### Crystals of three elements compared by volume per atom and minimum direct gap

Below are 16 crystals of three elements with their volume per atom and minimum direct gap. The values come from WC calculations in Quantum ESPRESSO. The mean atomic mass needs no calculation beyond the formula itself.

| crystal | structure | volume per atom (Å³) | minimum direct gap (eV) | mean atomic mass (u) |
|---|---|---|---|---|
| ZnCdTe2 | Pmn2_1 | 31.1 | 0.802 | 108 |
| NaLiO | P4/nmm | 10.3 | 3.220 | 15 |
| NaSbS2 | C2/m | 22.5 | 0.245 | 52 |
| LiTaO3 | Cmcm | 14.0 | 3.746 | 47 |
| Al2InAs3 | P3m1 | 24.5 | 0.821 | 66 |
| KMgF3 | cubic perovskite | 12.7 | 7.419 | 24 |
| LiCdP | half-Heusler | 18.5 | 0.579 | 50 |
| LaAlP2 | P3m1 | 27.1 | 0.862 | 57 |
| ScAlO3 | R-3c | 9.5 | 3.985 | 24 |
| ScPdSb | half-Heusler | 20.8 | 1.173 | 91 |
| Na2Mg3Te4 | P-43m | 33.8 | 2.046 | 70 |
| HfSiO4 | I4_1/amd | 10.7 | 5.792 | 45 |
| LiHS | Pmc2_1 | 15.3 | 3.267 | 13 |
| LiTeH | Pmc2_1 | 22.4 | 1.799 | 45 |
| ZrTiO4 | I-4m2 | 12.8 | 2.538 | 34 |
| HfSO | P2_13 | 15.1 | 3.521 | 76 |

The minimum direct gap tends to fall as the volume per atom rises. The tendency does not hold for Na2Mg3Te4 and LiCdP. Although Na2Mg3Te4 has the larger volume per atom of the two (33.8 Å³, 18.5 Å³), its minimum direct gap of 2.046 eV is larger than the 0.579 eV of LiCdP.